This page collects 15 films with (100) faces together with their mean nearest-neighbour distance and density of states near the Fermi level, which we calculated with PBEsol using the unnamed code.

```json
[
  {"crystal": "MnCoTeC(100)", "crystal structure": "Pmn2_1", "film": "7.4 Å", "mean nearest-neighbour distance (Å)": 2.0119, "DOS within 0.2 eV of the Fermi level (states/eV per atom)": 0.77},
  {"crystal": "CaCo2Si2(100)", "crystal structure": "I4/mmm", "film": "11.5 Å", "mean nearest-neighbour distance (Å)": 2.3743, "DOS within 0.2 eV of the Fermi level (states/eV per atom)": 0.59},
  {"crystal": "Co4Pd2Ir(100)", "crystal structure": "–", "film": "10 Å, Ir at the surface", "mean nearest-neighbour distance (Å)": 2.4425, "DOS within 0.2 eV of the Fermi level (states/eV per atom)": 1.10},
  {"crystal": "LaCo2Ge2(100)", "crystal structure": "I4/mmm", "film": "6.0 Å", "mean nearest-neighbour distance (Å)": 2.4214, "DOS within 0.2 eV of the Fermi level (states/eV per atom)": 0.94},
  {"crystal": "SnSb(100)", "crystal structure": "I-4m2", "film": "14.9 Å", "mean nearest-neighbour distance (Å)": 3.0304, "DOS within 0.2 eV of the Fermi level (states/eV per atom)": 0.50},
  {"crystal": "In2Te(100)", "crystal structure": "C2/m", "film": "12.9 Å", "mean nearest-neighbour distance (Å)": 2.9884, "DOS within 0.2 eV of the Fermi level (states/eV per atom)": 0.34},
  {"crystal": "MgHf2In4(100)", "crystal structure": "–", "film": "10 Å, Mg at the surface", "mean nearest-neighbour distance (Å)": 2.9599, "DOS within 0.2 eV of the Fermi level (states/eV per atom)": 0.76},
  {"crystal": "TiAl2(100)", "crystal structure": "Cmmm", "film": "3.9 Å", "mean nearest-neighbour distance (Å)": 2.7528, "DOS within 0.2 eV of the Fermi level (states/eV per atom)": 0.79},
  {"crystal": "MgNi2Ag2(100)", "crystal structure": "–", "film": "8 Å, Mg at the surface", "mean nearest-neighbour distance (Å)": 2.5604, "DOS within 0.2 eV of the Fermi level (states/eV per atom)": 0.70},
  {"crystal": "RuB2(100)", "crystal structure": "Pmmn", "film": "14.2 Å", "mean nearest-neighbour distance (Å)": 1.9032, "DOS within 0.2 eV of the Fermi level (states/eV per atom)": 0.26},
  {"crystal": "PaSb2(100)", "crystal structure": "P4/nmm", "film": "10.7 Å", "mean nearest-neighbour distance (Å)": 3.0423, "DOS within 0.2 eV of the Fermi level (states/eV per atom)": 1.02},
  {"crystal": "ThGe2(100)", "crystal structure": "Cmmm", "film": "6.0 Å", "mean nearest-neighbour distance (Å)": 2.7447, "DOS within 0.2 eV of the Fermi level (states/eV per atom)": 0.93},
  {"crystal": "ThCu2Ge2(100)", "crystal structure": "–", "film": "8 Å, Cu at the surface", "mean nearest-neighbour distance (Å)": 2.5289, "DOS within 0.2 eV of the Fermi level (states/eV per atom)": 0.50},
  {"crystal": "Ta2Mo2CN(100)", "crystal structure": "I-4m2", "film": "8.7 Å", "mean nearest-neighbour distance (Å)": 2.0880, "DOS within 0.2 eV of the Fermi level (states/eV per atom)": 0.73},
  {"crystal": "Hf5Ge3Pb2Te5(100)", "crystal structure": "–", "film": "10 Å, Pb at the surface", "mean nearest-neighbour distance (Å)": 2.8584, "DOS within 0.2 eV of the Fermi level (states/eV per atom)": 0.35}
]
```

The mean nearest-neighbour distance ranges from 1.9032 Å for RuB2(100) up to 3.0423 Å for PaSb2(100). We could not find any clear connection between the mean nearest-neighbour distance and the density of states near the Fermi level in these crystals. A similar mean nearest-neighbour distance does not guarantee a similar density of states near the Fermi level, as In2Te(100) and MgHf2In4(100) show. Their mean nearest-neighbour distance values are 2.9884 Å and 2.9599 Å, but their density of states near the Fermi level values are 0.34 states/eV per atom and 0.76 states/eV per atom.